Calculated values of the band gaps for 10 crystals of space group I-42d that contain phosphorus are summarized below. The calculations used HSE06@PBE as implemented in GPAW. Relaxation of the crystal structures had been carried out earlier, with PBE. The mean atomic mass needs no calculation, since it follows from the chemical formula alone.

| crystal | band gap (eV) | mean atomic mass (u) |
|---|---|---|
| CdGeP2 | 1.323 | 61.7 |
| MgSnP2 | 1.901 | 51.2 |
| RbPH2O4 | 7.077 | 22.8 |
| CdSnP2 | 0.870 | 73.3 |
| MgGeP2 | 2.148 | 39.7 |
| MgSiP2 | 2.033 | 28.6 |
| ZnGeP2 | 1.882 | 50.0 |
| ZnSiP2 | 2.049 | 38.9 |
| BeSnP2 | 1.535 | 47.4 |
| LiPN2 | 5.107 | 16.5 |

The values of the band gap span a range between CdSnP2, at 0.870 eV, and RbPH2O4, at 7.077 eV. As a rule, though not without exceptions, the crystals with the larger band gaps show the lower mean atomic masses. MgSnP2 runs against this trend. Its band gap is larger than that of BeSnP2 (1.901 eV against 1.535 eV), yet its mean atomic mass is higher (51.2 u against 47.4 u). The same kind of deviation appears for MgGeP2 relative to MgSiP2, since MgGeP2 combines a larger band gap (2.148 eV, compared with 2.033 eV) with a higher mean atomic mass (39.7 u, compared with 28.6 u). For MgSiP2 2.033 eV, MgGeP2 2.148 eV, MgSnP2 1.901 eV, which varies one element down a group of the periodic table, the band gap rises at some steps and falls at others.